This table gives 9 films with (100) faces that contain arsenic with their mean nearest-neighbour distance and surface energy, calculated in UPET 0.3.1 with PET-OMat-S.

| crystal | crystal structure | film | mean nearest-neighbour distance (Å) | surface energy (J/m²) |
|---|---|---|---|---|
| Ta2AsP(100) | Imm2 | 10.1 Å | 2.5085 | 2.296 |
| Cr2AsP(100) | Pmn2_1 | 9.3 Å | 2.3203 | 1.648 |
| MnCoAs(100) | P4/nmm | 3.6 Å | 2.4167 | 1.348 |
| CaFe2AsP(100) | I4mm | 3.9 Å | 2.3257 | 1.248 |
| WAs2(100) | C2/m | 16.0 Å | 2.5724 | 1.087 |
| BaFe2As2(100) | I4/mmm | 7.8 Å | 2.5415 | 0.797 |
| Ga3AsP2(100) | I-4m2 | 5.8 Å | 2.3897 | 0.704 |
| Ga3AsN2(100) | I-4m2 | 7.0 Å | 2.0215 | 0.693 |
| Ga5SbAs4(100) | Imm2 | 8.1 Å | 2.4943 | 0.500 |

The surface energy of Ta2AsP(100), 2.296 J/m², is the highest in the table. That of Ga5SbAs4(100), 0.500 J/m², is the lowest. In this set, surface energy does not follow mean nearest-neighbour distance in any clear way. With mean nearest-neighbour distance at 2.5085 Å for Ta2AsP(100) and 2.4943 Å for Ga5SbAs4(100), surface energy still separates them: 2.296 J/m² and 0.500 J/m². Crystals that contain gallium (3 of them) average 0.632 J/m² in surface energy. The others average 1.404 J/m².